Crystals that contain cadmium: Debye temperature, longitudinal speed of sound and density

The table lists the Debye temperature, longitudinal speed of sound and density of 12 crystals that contain cadmium, all calculated with PET-OMat-S in UPET 0.3.1.

| crystal | structure | elastic Debye temperature (K) | longitudinal speed of sound (km/s) | density (g/cm³) |
|---|---|---|---|---|
| MnZn3Cd2O6 | P3m1 | 327.8 | 5.15 | 5.6 |
| Li2CdSiGe2 | R3m | 285.1 | 4.23 | 4.3 |
| Al9CdCoMo | P-6m2 | 273.6 | 4.59 | 4.2 |
| Mg3CdSe2S2 | Cmm2 | 256.8 | 4.65 | 3.3 |
| AlCd2AgS4 | I-42m | 240.2 | 4.37 | 4.2 |
| CdNiTe2 | R-3m | 199.3 | 3.35 | 7.6 |
| AlInCdTe2S2 | C2 | 198.3 | 3.31 | 4.5 |
| CdPb3Se4 | Pm-3m | 191.9 | 3.25 | 7.6 |
| ZnCd6HgSe8 | P1 | 184.5 | 3.46 | 5.6 |
| ZnCdHg2Te4 | I-42m | 155.9 | 2.92 | 6.5 |
| Cd2Hg3Te4Se | Cm | 146.3 | 2.81 | 6.6 |
| NaCdSb | P4/nmm | 145.4 | 2.70 | 5.0 |

The longitudinal speed of sound ranges from 2.70 km/s for NaCdSb to 5.15 km/s for MnZn3Cd2O6. In general, a higher Debye temperature goes with a higher longitudinal speed of sound in this table. Compare Li2CdSiGe2 and Mg3CdSe2S2. Although the Debye temperature of Li2CdSiGe2 is higher (285.1 K against 256.8 K), its longitudinal speed of sound (4.23 km/s) is lower than the 4.65 km/s of Mg3CdSe2S2. The 4 crystals that contain tellurium have a mean longitudinal speed of sound of 3.10 km/s, the others one of 4.05 km/s.